# Computed maximum shift of a host atom, outward shift of the neighbours and defect formation energy of chromium vacancies

Below are 9 chromium vacancies with their maximum shift of a host atom, outward shift of the neighbours and defect formation energy. Each value was calculated in Quantum ESPRESSO 7.5 with PBE.

| crystal | crystal structure | defect | max. shift of a host atom (Å) | mean outward shift of neighbours (Å) | defect formation energy (eV) |
|---|---|---|---|---|---|
| La2CrAlO6 | R-3 | Cr vacancy, cell of 39 atoms | 0.35 | 0.13 | 4.98 |
| TiCrS4 | Cmmm | Cr vacancy, cell of 23 atoms | 0.18 | 0.10 | 4.01 |
| NbCr2 | cubic Laves | Cr vacancy, cell of 23 atoms | 0.07 | -0.07 | 2.65 |
| TiCrN2 | P4/mmm | Cr vacancy, cell of 31 atoms | 0.09 | 0.08 | 0.58 |
| CrN | I4/mmm | Cr vacancy, cell of 31 atoms | 0.11 | 0.07 | 1.62 |
| Cr2CuS4 | spinel | Cr vacancy, cell of 27 atoms | 0.17 | 0.11 | 3.67 |
| NaCrSe2 | R-3m | Cr vacancy, cell of 27 atoms | 0.18 | 0.17 | 2.89 |
| CrSi2 | P6_422 | Cr vacancy, cell of 26 atoms | 0.08 | -0.03 | 2.72 |
| K3NaCr2O8 | P-3m1 | Cr vacancy, cell of 27 atoms | 0.57 | -0.34 | 14.56 |

As a rule of thumb, a higher defect formation energy comes with a larger maximum shift of a host atom in this table. Some crystals do not follow it. Compare the Cr vacancy in NbCr2 and the Cr vacancy in TiCrN2. The Cr vacancy in NbCr2 has the higher defect formation energy, 2.65 eV against 0.58 eV. But its maximum shift of a host atom is smaller, 0.07 Å against 0.09 Å. The Cr vacancy in CrSi2 and the Cr vacancy in CrN are another exception. The Cr vacancy in CrSi2 has the higher defect formation energy (2.72 eV against 1.62 eV), but its maximum shift of a host atom is smaller: 0.08 Å against 0.11 Å. Among these crystals, the defect formation energy of the Cr vacancy in K3NaCr2O8 is highest, at 14.56 eV. The defect formation energy of the Cr vacancy in TiCrN2 is lowest, at 0.58 eV.

All defects carry no charge. Atoms are exchanged with the pure elements when computing the energies.